A table of outward shift of the neighbours, maximum shift of a host atom and defect formation energy for magnesium vacancies in crystals that contain oxygen

UPET 0.3.1 calculations at the PET-OMat-S level supplied the outward shift of the neighbours, maximum shift of a host atom and defect formation energy of the 11 magnesium vacancies in crystals that contain oxygen collected here.

<table>
<tr><th>crystal</th><th>crystal structure</th><th>defect</th><th>mean outward shift of neighbours (Å)</th><th>max. shift of a host atom (Å)</th><th>defect formation energy (eV)</th></tr>
<tr><td>Mg6ZnCdO8</td><td>P4/mmm</td><td>Mg vacancy (site 1 of 3), cell of 31 atoms</td><td>0.17</td><td>0.22</td><td>6.9</td></tr>
<tr><td>Mg2SiO4</td><td>spinel</td><td>Mg vacancy, cell of 55 atoms</td><td>0.11</td><td>0.15</td><td>7.7</td></tr>
<tr><td>MgZn2O3</td><td>P3m1</td><td>Mg vacancy, +0.75% biaxial strain in the (0001) plane, cell of 23 atoms</td><td>0.23</td><td>0.23</td><td>7.9</td></tr>
<tr><td>MgO</td><td>P6_3/mmc</td><td>Mg vacancy, cell of 31 atoms</td><td>0.11</td><td>0.15</td><td>8.1</td></tr>
<tr><td>Mg2PbS3O12</td><td>P6_3/m</td><td>Mg vacancy, cell of 35 atoms</td><td>0.47</td><td>0.90</td><td>8.1</td></tr>
<tr><td>Mg2ZnCdO4</td><td>P3m1</td><td>Mg vacancy (site 2 of 2), cell of 31 atoms</td><td>0.18</td><td>0.28</td><td>8.1</td></tr>
<tr><td>Mg4SiSnO8</td><td>F-43m</td><td>Mg vacancy, cell of 27 atoms</td><td>0.13</td><td>0.20</td><td>8.3</td></tr>
<tr><td>Mg2GeSnO6</td><td>R3</td><td>Mg vacancy (site 1 of 2), cell of 39 atoms</td><td>0.11</td><td>0.20</td><td>8.4</td></tr>
<tr><td>ScAlMgO4</td><td>R3m</td><td>Mg vacancy, +0.5% biaxial strain in the (0001) plane, cell of 27 atoms</td><td>0.15</td><td>0.17</td><td>8.5</td></tr>
<tr><td>MgCdSn2O6</td><td>R3</td><td>Mg vacancy, cell of 39 atoms</td><td>0.13</td><td>0.16</td><td>8.7</td></tr>
<tr><td>MgSb2O6</td><td>P4_2/mnm</td><td>Mg vacancy, cell of 35 atoms</td><td>0.04</td><td>0.05</td><td>9.7</td></tr>
</table>

The Mg vacancy in MgSb2O6 has the smallest outward shift of the neighbours in the set, 0.04 Å, while that of the Mg vacancy in Mg2PbS3O12 is the largest, at 0.47 Å. Where the outward shift of the neighbours is larger, the maximum shift of a host atom is usually larger too. The Mg vacancy in MgCdSn2O6 and the Mg vacancy in Mg2GeSnO6 do not fit the pattern. The outward shift of the neighbours of the Mg vacancy in MgCdSn2O6, 0.13 Å, is larger than that of the Mg vacancy in Mg2GeSnO6, 0.11 Å, but its maximum shift of a host atom is smaller: 0.16 Å versus 0.20 Å. The defects are neutral, and their energies refer to atoms exchanged with the pure elements.